## Crystals that contain sodium: band gaps

We ran PBE+D3 calculations in VASP for 13 crystals that contain sodium. The table shows the resulting band gaps. We did not relax the structures again here. They had already been relaxed with PBEsol. The mean atomic mass is not a calculated result. It follows from the formula.

```
crystal	structure	band gap (eV)	mean atomic mass (u)
Na6TeC	Pmmm	0.0	35
Na2CuBiF6	P4/mmm	0.0	43
Na6CS	Pmmm	0.0	23
Na6SeC	Pmmm	0.0	29
Na3AlGeSe	Ima2	0.4	41
Na3AlSeC	Ima2	0.5	31
Na3AlSiSe	Ima2	0.7	34
Na3CuO2	Ibam	1.2	27
NaBiS2	R-3m	1.5	74
K2Na3Cl5	I4/mmm	5.0	32
NaAlO2	R-3m	5.0	20
K4NaCl5	I4/m	5.2	36
Na4LiF5	R-3m	6.5	19
```

The table shows no clear link between mean atomic mass and band gap.